### Fermi velocity, density of states near the Fermi level and formation energy for crystals of space group Pmm2

For 9 crystals of space group Pmm2 we calculated the Fermi velocity, density of states near the Fermi level and formation energy with LDA in VASP. The values are set out in the following table.

```
crystal   mean Fermi velocity (×10⁵ m/s)  DOS within 0.2 eV of the Fermi level (states/eV per atom)  formation energy (eV/atom)
Ni3Pd                                1.8                                                       1.95                      0.0920
Mn3Pd                                2.3                                                       1.26                      0.0939
TiAgIrMo                             2.9                                                       0.94                     -0.1080
Co3Pd                                3.1                                                       0.80                      0.0913
Ru2PS                                3.3                                                       0.57                     -0.2532
Ru2SbS                               3.6                                                       0.54                     -0.0721
PtRu3                                4.1                                                       1.00                      0.0462
ZrMoSi2                              5.4                                                       0.46                     -0.4104
Cu3Au                                8.6                                                       0.30                      0.0136
```

Of the crystals listed, Mn3Pd has the highest formation energy (0.0939 eV/atom) and ZrMoSi2 the lowest (-0.4104 eV/atom). A higher formation energy tends to go with a higher density of states near the Fermi level, although not in every case.

This does not hold for every pair. Cu3Au has the higher formation energy (0.0136 eV/atom against -0.2532 eV/atom for Ru2PS), yet its density of states near the Fermi level is lower: 0.30 states/eV per atom against 0.57 states/eV per atom. Ni3Pd and Co3Pd are almost level on formation energy, at 0.0920 eV/atom and 0.0913 eV/atom, yet the density of states near the Fermi level is 1.95 states/eV per atom for the one and 0.80 states/eV per atom for the other.